Table of maximum atomic spin moment and change in volume per atom for point defects in crystals that contain cobalt

For 12 point defects in crystals that contain cobalt, maximum atomic spin moment and change in volume per atom as calculated with r2SCAN+rVV10 using the unnamed plane-wave code.

```
crystal    crystal structure                      defect  max. spin moment of an atom (μB)  change in volume (%)
CoSi                   P2_13  Mn-doped, cell of 32 atoms                               3.6                  1.55
MnCo2Sn              Heusler  Bi-doped, cell of 32 atoms                               3.5                  0.95
CoPdO2                  R-3m                    14.3% Fe                               3.4                 -0.27
FeCo2Ge              Heusler  Sb-doped, cell of 32 atoms                               3.2                  2.15
FeCo2Si              Heusler  Pt-doped, cell of 32 atoms                               3.2                  2.29
AlFeCo2              Heusler  Si-doped, cell of 32 atoms                               3.0                 -0.45
Co                       fcc                     3.7% Hf                               2.0                  3.04
CoPtO2                  R-3m                    14.3% Ni                               1.4                  0.62
BaCo2Ge2              I4/mmm                      25% Zn                               1.3                  5.06
NbAlCo2              Heusler  Ge-doped, cell of 32 atoms                               1.2                  0.03
Al4CoNi3              P4/mmm  Au-doped, cell of 64 atoms                               1.2                  1.25
La2MgCoO6                R-3  Rh-doped, cell of 40 atoms                               0.8                  1.60
```

Change in volume per atom ranges from -0.45 % for Si-doped AlFeCo2 to 5.06 % for BaCo2Ge2 with 25% Zn. Change in volume per atom shows no clear dependence on maximum atomic spin moment among these crystals. The 3 crystals that contain aluminium have a mean change in volume per atom of 0.28 %, the others 1.89 %.